**Exercise: comparing elastic constant C33, elastic constant C13 and elastic constant C11 across crystals of space group P6/mmm**

We start from a table of 17 crystals of space group P6/mmm. The columns give the elastic constant C33, elastic constant C13 and elastic constant C11, which were obtained from PET-OMat-S calculations run in UPET 0.3.1.

<table>
<tr><th>crystal</th><th>C33 (GPa)</th><th>C13 (GPa)</th><th>C11 (GPa)</th></tr>
<tr><td>NaIn2</td><td>28</td><td>17.7</td><td>41</td></tr>
<tr><td>TbYGa4</td><td>75</td><td>42.6</td><td>164</td></tr>
<tr><td>YSi2</td><td>107</td><td>56.6</td><td>93</td></tr>
<tr><td>ThCo2</td><td>118</td><td>64.7</td><td>183</td></tr>
<tr><td>CrP2</td><td>148</td><td>76.5</td><td>66</td></tr>
<tr><td>CaHfAu10</td><td>158</td><td>81.5</td><td>148</td></tr>
<tr><td>LiAu2</td><td>189</td><td>28.1</td><td>107</td></tr>
<tr><td>Hf4Tl3</td><td>208</td><td>50.1</td><td>173</td></tr>
<tr><td>LaOs3Pb2</td><td>236</td><td>120.4</td><td>177</td></tr>
<tr><td>LaYAl4Rh6</td><td>239</td><td>100.9</td><td>226</td></tr>
<tr><td>CeYCo6B4</td><td>290</td><td>153.2</td><td>364</td></tr>
<tr><td>YC2</td><td>298</td><td>147.2</td><td>84</td></tr>
<tr><td>CaZrNi10</td><td>299</td><td>95.2</td><td>247</td></tr>
<tr><td>NaLaPt10</td><td>346</td><td>123.9</td><td>226</td></tr>
<tr><td>ScPt5</td><td>355</td><td>125.9</td><td>266</td></tr>
<tr><td>Ni6MoSi6</td><td>451</td><td>115.2</td><td>296</td></tr>
<tr><td>PrRu3C2</td><td>487</td><td>119.6</td><td>443</td></tr>
</table>

Comparing the columns, crystals with a higher elastic constant C11 mostly have a higher elastic constant C33 as well. A departure from this is found for ThCo2 and YC2. Although the elastic constant C11 of ThCo2 is higher (183 GPa versus 84 GPa), its elastic constant C33 is lower (118 GPa versus 298 GPa). If we sort by elastic constant C11, PrRu3C2 comes out on top with 443 GPa and NaIn2 ends up last with 41 GPa.